For 9 crystals that contain lead, the band gap and mean nearest-neighbour distance were calculated with PW91 using Quantum ESPRESSO. The results are given below. No calculation is involved in the mean atomic mass, which is determined by the formula.

| crystal | structure | band gap (eV) | mean nearest-neighbour distance (Å) | mean atomic mass (u) |
|---|---|---|---|---|
| PbZrO3 | P4mm | 2.21 | 2.15 | 69 |
| Pb2SeS | Pmm2 | 0.46 | 2.97 | 131 |
| Cd2Pb2SeS3 | P3m1 | 1.14 | 2.69 | 102 |
| Zn2PbSbP | P4mm | 0.00 | 2.72 | 98 |
| PbSe | rock salt | 0.42 | 3.10 | 143 |
| PbTiO3 | cubic perovskite | 1.67 | 2.15 | 61 |
| PbS | rock salt | 0.48 | 3.00 | 120 |
| PbTiO3 | P4mm | 1.95 | 1.99 | 61 |
| SnPbTeS | P4/mmm | 0.00 | 3.11 | 121 |

Cd2Pb2SeS3 and Zn2PbSbP match closely in mean nearest-neighbour distance (2.69 Å, 2.72 Å) but not in band gap (1.14 eV, 0.00 eV). Crystals with a larger mean nearest-neighbour distance tend to have a smaller band gap. PbS and Zn2PbSbP run against this tendency: PbS has the larger mean nearest-neighbour distance (3.00 Å against 2.72 Å), yet its band gap is larger (0.48 eV against 0.00 eV). The mean band gap is 1.94 eV among the 3 crystals that contain oxygen and 0.42 eV among the others. PW91 tends to give band gaps that are smaller than those measured.